Here we compare 12 films with (11-20) faces. We calculate their band gap and electron affinity with HSE06@PBE, using GPAW 26.7.0. The structures come from an earlier relaxation with PBEsol.

| crystal | crystal structure | film | band gap (eV) | electron affinity (eV) |
|---|---|---|---|---|
| BaPbS2(11-20) | R-3m | 8.7 Å | 2.717 | 1.72 |
| LiYS2(11-20) | R-3m | 3.9 Å | 4.186 | 2.16 |
| ZnS(11-20) | P6_3mc | 3.8 Å | 4.194 | 2.84 |
| ZnTe(11-20) | wurtzite | 12.8 Å | 2.707 | 2.98 |
| Zn2PI(11-20) | P3m1 | 6.1 Å | 2.894 | 3.22 |
| MgZnO2(11-20) | P3m1 | 9.8 Å | 3.857 | 3.38 |
| Al2SbAs(11-20) | P3m1 | 8.4 Å | 1.862 | 3.58 |
| LiInS2(11-20) | R3m | 7.5 Å | 3.496 | 3.58 |
| MgZn2HgS4(11-20) | P3m1 | 7.8 Å | 2.982 | 3.79 |
| AlInAsP(11-20) | R3m | 8.2 Å | 1.934 | 3.80 |
| AlInSe3(11-20) | R3c | 10.0 Å | 1.636 | 4.70 |
| CsBiF6(11-20) | R-3 | 4.0 Å | 5.680 | 5.60 |

The band gap is largest for CsBiF6(11-20) and smallest for AlInSe3(11-20): 5.680 eV against 1.636 eV. Across the table, the electron affinity and the band gap vary without a clear pattern between them. Splitting the table, we find a mean band gap of 1.811 eV among the 3 crystals that contain aluminium and 3.635 eV among the remaining ones.